**Table of mean nearest-neighbour distance and minimum direct gap for crystals of space group P-6m2 that contain chlorine**

This table holds 9 crystals of space group P-6m2 that contain chlorine. For each one it gives the mean nearest-neighbour distance and minimum direct gap, as calculated with PBE in ABINIT.

| crystal | mean nearest-neighbour distance (Å) | minimum direct gap (eV) |
|---|---|---|
| Cs6Se2ICl | 3.567 | 1.7 |
| LuBe2N2Cl | 1.991 | 1.6 |
| LaBe2N2Cl | 2.063 | 1.4 |
| YBe2N2Cl | 2.013 | 1.7 |
| CsRbMg2Cl6 | 2.754 | 4.9 |
| Be2InN2Cl | 1.979 | 0.8 |
| Be2GaN2Cl | 1.915 | 1.1 |
| Cs6IClO2 | 3.079 | 1.7 |
| Cs6S2ICl | 3.463 | 1.8 |

In most cases, a crystal with a larger mean nearest-neighbour distance also has a larger minimum direct gap. This is a tendency, not a law. CsRbMg2Cl6 and Cs6Se2ICl are a counterexample. With 3.567 Å against 2.754 Å, Cs6Se2ICl has the larger mean nearest-neighbour distance. But its minimum direct gap is smaller: 1.7 eV, against 4.9 eV for CsRbMg2Cl6. Of all crystals here, Cs6Se2ICl has the largest mean nearest-neighbour distance. Its value is 3.567 Å. The smallest mean nearest-neighbour distance belongs to Be2GaN2Cl, with 1.915 Å.